Change in volume per atom and maximum gap near the Fermi level of sulfur-doped crystals

We calculate the change in volume per atom and maximum gap near the Fermi level of 8 sulfur-doped crystals with r2SCAN in the unnamed code and collect the values in the table below.

\begin{tabular}{lrrrr}
\hline
crystal & crystal structure & defect & change in volume (\%) & max. gap near the Fermi level (eV) \\
\hline
Ge3As4 & P31c & S-doped, cell of 28 atoms & -0.41 & 0.2 \\
In2Si2O7 & C2/m & S-doped, cell of 44 atoms & 2.51 & 2.8 \\
CaSnO3 & R-3 & S-doped, cell of 40 atoms & 2.76 & 3.2 \\
AlInAsP & R3m & S-doped, +3\% biaxial strain in the (0001) plane, cell of 28 atoms & 0.13 & 1.0 \\
SiC & zinc blende & S-doped, cell of 54 atoms & 1.72 & 1.6 \\
ZrSiO4 & I4\_1/a & S-doped, cell of 24 atoms & 5.12 & 3.3 \\
LaVO4 & P2\_1/c & S-doped, cell of 24 atoms & 3.95 & 3.1 \\
MgScGaSnN4 & Pm & S-doped, cell of 32 atoms & 4.38 & 1.6 \\
\hline
\end{tabular}

A larger maximum gap near the Fermi level tends to go with a larger change in volume per atom. S-doped CaSnO3 and S-doped MgScGaSnN4 go against this tendency: S-doped CaSnO3 has the larger maximum gap near the Fermi level (3.2 eV against 1.6 eV), yet its change in volume per atom is smaller (2.76 % against 4.38 %). Crystals that contain oxygen (4 of them) reach a mean maximum gap near the Fermi level of 3.1 eV, against 1.1 eV for the rest.